# Results for point defects in crystals that contain gallium: change in volume per atom and distance to the site's neighbours

With PET-MAD-S 1.6+D3(BJ) in UPET, the change in volume per atom and distance to the site's neighbours were calculated for 15 point defects in crystals that contain gallium, and the table collects the results.

| crystal | crystal structure | defect | change in volume (%) | mean distance to neighbours (Å) |
|---|---|---|---|---|
| Ga3As2P | Imm2 | N-doped, cell of 30 atoms | -3.56 | 2.0402 |
| Al3Ga3Sb5As | Cm | Se-doped, cell of 24 atoms | -1.52 | 2.5960 |
| GaInTeSe | R3m | 25% Hg, −2.4% biaxial strain in the (0001) plane | -1.17 | 2.6663 |
| Al4GaSb5 | R3m | Se-doped, cell of 40 atoms | -1.00 | 2.6238 |
| GaInSb2 | C2 | 8.33% Se | -0.68 | 2.6966 |
| Ga2In3P5 | R3m | Mg-doped, cell of 30 atoms | -0.42 | 2.4756 |
| Ga2AsP | Pm | S-doped, cell of 24 atoms | -0.38 | 2.4765 |
| GaP | R-3m | Si-doped, +0.75% biaxial strain in the (0001) plane, cell of 28 atoms | -0.03 | 2.3312 |
| GaIn3Se4 | Pm | 16.7% Sn | 0.39 | 2.6690 |
| Ga3AlN4 | Cm | 8.33% Zn | 0.42 | 1.9880 |
| GaInP2 | R3m | Si-doped, cell of 28 atoms | 0.58 | 2.4308 |
| AlGa3InBP6 | P1 | Ge-doped, cell of 48 atoms | 0.68 | 2.3786 |
| GaSb | wurtzite | 12.5% Te | 1.45 | 2.7582 |
| LiGaTe2 | R3m | 14.3% Hg | 2.14 | 2.8308 |
| GaAlN2 | P3m1 | Sn-doped, cell of 32 atoms | 2.41 | 2.0346 |

The distance to the site's neighbours of LiGaTe2 with 14.3% Hg, 2.8308 Å, is the largest in the table, and that of Ga3AlN4 with 8.33% Zn, 1.9880 Å, is the smallest. No evident pattern links the distance to the site's neighbours to the change in volume per atom among these crystals. Averaged over the 4 crystals that contain antimony, the distance to the site's neighbours is 2.6686 Å, against 2.3929 Å for the rest.